# Shear modulus and minimum optical phonon frequency of crystals with the half-Heusler structure

This table gathers calculated shear modulus and minimum optical phonon frequency for 19 crystals with the half-Heusler structure. The calculations were done in VASP 6.6.1 with PBEsol. Note for the mean atomic mass: it comes from the formula alone, not from the calculations.

| crystal | shear modulus (GPa) | mean atomic mass (u) | min. optical phonon at Γ (cm⁻¹) |
|---|---|---|---|
| LiAlC | 139 | 15.3 | 533.19 |
| LiGaC | 126 | 29.6 | 436.61 |
| LiInC | 80 | 44.6 | 381.90 |
| NbFeP | 114 | 59.9 | 296.76 |
| CoMoSi | 89 | 61.0 | 273.17 |
| VNiP | 39 | 46.9 | 264.35 |
| NiMoSi | 45 | 60.9 | 243.41 |
| AlCuRu | 15 | 63.9 | 220.89 |
| MnPtP | 6 | 93.7 | 218.61 |
| ZnAlCo | 34 | 50.4 | 216.88 |
| HfRhP | 61 | 104.1 | 213.90 |
| VOsSb | 54 | 121.0 | 191.65 |
| TaAlPt | 84 | 134.3 | 182.86 |
| AlCuAg | 9 | 66.1 | 173.75 |
| ZnAlAu | 17 | 96.4 | 161.41 |
| AlGaAu | 29 | 97.9 | 160.32 |
| MgNiBi | 39 | 97.3 | 156.99 |
| LiMgSn | 14 | 50.0 | 156.18 |
| CaAuSb | 32 | 119.6 | 105.21 |

As a rule of thumb for this table, the minimum optical phonon frequency is higher in crystals whose shear modulus is higher. Not every pair fits. MgNiBi has a shear modulus of 39 GPa and MnPtP one of 6 GPa, so the shear modulus of MgNiBi is higher, but the minimum optical phonon frequency of MgNiBi is lower: 156.99 cm⁻¹, compared with 218.61 cm⁻¹ for MnPtP. Taking only the 3 crystals that contain carbon, we get a mean shear modulus of 115 GPa. The other crystals give 43 GPa.